## Elemental crystals: bulk modulus, Poisson's ratio and elastic constant C11

The bulk modulus, Poisson's ratio and elastic constant C11 shown below were computed for 13 elemental crystals using WC in GPAW.

| crystal | bulk modulus (GPa) | Poisson's ratio | C11 (GPa) |
|---|---|---|---|
| C (diamond) | 450.88 | 0.0788 | 1073.76 |
| Ge (diamond) | 68.12 | 0.2238 | 114.05 |
| Si (diamond) | 94.03 | 0.2314 | 156.78 |
| Ir (fcc) | 379.75 | 0.2416 | 630.15 |
| Sn (diamond) | 42.18 | 0.2796 | 62.58 |
| W (bcc) | 321.39 | 0.2916 | 541.54 |
| Sc (fcc) | 54.21 | 0.3037 | 73.65 |
| Mo (bcc) | 276.26 | 0.3038 | 486.32 |
| Hf (fcc) | 109.70 | 0.3127 | 146.47 |
| Na (bcc) | 7.54 | 0.3373 | 8.47 |
| Ta (bcc) | 207.64 | 0.3487 | 285.64 |
| Li (bcc) | 13.39 | 0.3550 | 14.43 |
| Pt (fcc) | 275.95 | 0.3862 | 341.80 |

The highest bulk modulus in the table belongs to C (450.88 GPa), and the lowest to Na (7.54 GPa). Crystals with a higher bulk modulus tend to have a higher elastic constant C11 as well. Among the departures from this tendency is Hf. Its bulk modulus of 109.70 GPa exceeds the 94.03 GPa of Si, whereas its elastic constant C11 (146.47 GPa) is lower than the 156.78 GPa found for Si.